The density, formation energy, maximum zone-centre phonon frequency without LO shift and mean nearest-neighbour distance of 12 crystals of two elements are given below. These values come from calculations with SevenNet-l3i5 in SevenNet.

```
crystal,structure,density (g/cm³),formation energy (eV/atom),"max. phonon at Γ, no LO shift (cm⁻¹)",mean nearest-neighbour distance (Å)
RuTe2,Pa-3,8.75,-0.349,191,2.68
AlPt,CsCl type,12.49,-0.953,195,2.68
Ge3As4,P31c,4.86,0.085,233,2.48
NiIr,Cmmm,16.18,0.111,244,2.52
Co7Cu,P4/mmm,8.97,0.050,246,2.47
NiSe,NiAs type,7.42,-0.240,256,2.50
Ni4Ru5,I4/mmm,10.85,0.118,273,2.55
Al2Si,CdI2 type,2.90,0.117,283,2.77
ZnS,P6_3mc,3.99,-0.814,311,2.36
Fe5Pd,P-6m2,9.02,0.014,418,2.45
Si3Ge,R3m,3.08,0.012,439,2.38
YC6,Pm-3m,4.16,1.549,2149,1.56
```

For YC6 the maximum zone-centre phonon frequency without LO shift is 2149 cm⁻¹, the highest value in the table. For RuTe2 it is 191 cm⁻¹, the lowest value. A tendency appears when we sort by the maximum zone-centre phonon frequency without LO shift. As the maximum zone-centre phonon frequency without LO shift becomes higher, the mean nearest-neighbour distance mostly becomes smaller. An example against the trend is Al2Si compared with Ge3As4. With 283 cm⁻¹ against 233 cm⁻¹, Al2Si has the higher maximum zone-centre phonon frequency without LO shift. Its mean nearest-neighbour distance, however, is larger: 2.77 Å against 2.48 Å.